Listed are 7 point defects in crystals that contain tellurium with their defect formation energy, outward shift of the neighbours and maximum shift of a host atom, as calculated with SevenNet-0 in SevenNet 0.13.0.

```
crystal,crystal structure,defect,defect formation energy (eV),mean outward shift of neighbours (Å),max. shift of a host atom (Å)
Zn2CdTe3,P3m1,"Zn-on-Cd antisite, cell of 24 atoms",-0.1,-0.131,0.16
ZrHf2Te2S4,–,"Zr-on-Hf antisite, sheet, cell of 36 atoms",0.1,0.028,0.04
MoTe2,–,"Te-on-Mo antisite, sheet, cell of 36 atoms",0.5,0.302,0.53
Ga2Te5,I4/m,"Te vacancy (3-fold site), cell of 27 atoms",1.3,0.011,0.13
ZnCd5Te3Se3,Cm,"Cd vacancy (site 1 of 5), cell of 35 atoms",1.8,-0.176,0.44
Zn3Cd3Te4Se2,P3m1,"Se vacancy (next to 3 Cd and 1 Zn), cell of 35 atoms",2.8,-0.330,0.69
In2TeC,R3m,"In vacancy (3-fold site), −1% biaxial strain in the (0001) plane, cell of 27 atoms",3.1,0.546,0.55
```

The maximum shift of a host atom is largest for the Se vacancy in Zn3Cd3Te4Se2, at 0.69 Å, and smallest for the Zr-on-Hf antisite in ZrHf2Te2S4, at 0.04 Å. Where the defect formation energy is higher, the maximum shift of a host atom is mostly larger as well. One exception is the Zr-on-Hf antisite in ZrHf2Te2S4 compared with the Zn-on-Cd antisite in Zn2CdTe3: its defect formation energy is higher (0.1 eV against −0.1 eV), but its maximum shift of a host atom is smaller (0.04 Å against 0.16 Å). All defects are neutral. Their energies refer to exchange of atoms with the pure elements.